### Elastic constant C44, elastic constant C12, elastic constant C11 and formation energy of crystals of two elements

The table below lists the elastic constant C44, elastic constant C12, elastic constant C11 and formation energy of 8 crystals of two elements, all calculated with PBE in VASP.

<table>
<tr><th>crystal</th><th>structure</th><th>C44 (GPa)</th><th>C12 (GPa)</th><th>C11 (GPa)</th><th>formation energy (eV/atom)</th></tr>
<tr><td>AuSn3</td><td>Cu3Au type</td><td>12.9</td><td>58.8</td><td>60.6</td><td>0.0347</td></tr>
<tr><td>BP</td><td>R-3m</td><td>141.0</td><td>60.1</td><td>393.2</td><td>−0.3251</td></tr>
<tr><td>LaN</td><td>rock salt</td><td>71.5</td><td>81.6</td><td>205.4</td><td>−1.3206</td></tr>
<tr><td>HfMn</td><td>WC type</td><td>29.5</td><td>91.3</td><td>132.2</td><td>0.2443</td></tr>
<tr><td>InNi</td><td>CsCl type</td><td>60.0</td><td>104.3</td><td>145.6</td><td>−0.0955</td></tr>
<tr><td>TiCu</td><td>CsCl type</td><td>67.5</td><td>112.3</td><td>159.9</td><td>−0.0539</td></tr>
<tr><td>Ta2Ag</td><td>CdI2 type</td><td>28.1</td><td>116.2</td><td>244.5</td><td>0.3851</td></tr>
<tr><td>AlN</td><td>rock salt</td><td>304.8</td><td>166.6</td><td>422.6</td><td>−1.2409</td></tr>
</table>

Ta2Ag tops the list for formation energy with 0.3851 eV/atom, while LaN comes last with −1.3206 eV/atom. By and large, the higher the elastic constant C44, the lower the formation energy. The tendency has exceptions, among them BP and LaN. Although the elastic constant C44 of BP is higher, at 141.0 GPa against 71.5 GPa, its formation energy is higher: −0.3251 eV/atom against −1.3206 eV/atom.